## Data on crystals that contain calcium: minimum direct gaps

Calculations with TPSS in VASP 6.6.1 gave the minimum direct gaps listed here for 13 crystals that contain calcium. Structures used here come from an earlier relaxation with r2SCAN. No calculation is needed for the mean atomic mass, which follows from the formula.

| crystal | mean atomic mass (u) | minimum direct gap (eV) |
|---|---|---|
| SrCaTi2O6 (P4/mmm) | 31.94 | 2.2 |
| SrCaZr2O6 (P4/mmm) | 40.61 | 3.8 |
| CaTiO3 (I4/mcm) | 27.19 | 2.4 |
| CaZnO2 (Cmmm) | 34.36 | 2.1 |
| SrCaHf2O6 (P4/mmm) | 58.07 | 4.2 |
| CaTiO3 (Cmcm) | 27.19 | 2.3 |
| CaLiN (Pnma) | 20.34 | 1.4 |
| SrCaSn2O6 (P4/mmm) | 46.11 | 2.7 |
| Ca2PbO4 (Pbam) | 50.19 | 1.9 |
| Ca2ZnN2 (I4/mmm) | 34.71 | 1.0 |
| Ca2SnPbO6 (P4/mmm) | 50.21 | 0.5 |
| SrCaTi2O6 (I-42m) | 31.94 | 2.3 |
| SrCaZrSnO6 (F-43m) | 43.36 | 4.1 |

Of all entries, SrCaHf2O6 has the largest minimum direct gap (4.2 eV) and Ca2SnPbO6 the smallest (0.5 eV). Here the minimum direct gap shows no consistent relation to the mean atomic mass. Splitting the table gives a mean minimum direct gap of 3.2 eV for the 6 crystals that contain strontium and 1.7 eV for all others.